Here are calculated work function and mean nearest-neighbour distance for 8 single layers. The calculations were done with rSCAN in GPAW.

| crystal | work function (eV) | mean nearest-neighbour distance (Å) |
|---|---|---|
| ReMoS4 | 4.596 | 2.3805 |
| TiTe2 | 5.028 | 2.7709 |
| NbTe2 | 5.216 | 2.8038 |
| MoSnSe4 | 5.564 | 2.5715 |
| NbSnSe4 | 5.571 | 2.6253 |
| HfWSe4 | 5.802 | 2.5759 |
| TiSnSe4 | 5.999 | 2.6030 |
| NbMoS4 | 6.248 | 2.4223 |

- Of all entries, NbMoS4 has the largest work function, at 6.248 eV, and ReMoS4 has the smallest, at 4.596 eV.
- Work function does not follow mean nearest-neighbour distance in any obvious way in these data.
- Of the entries, 4 contain selenium. Their mean work function is 5.734 eV, while the other crystals come to 5.272 eV.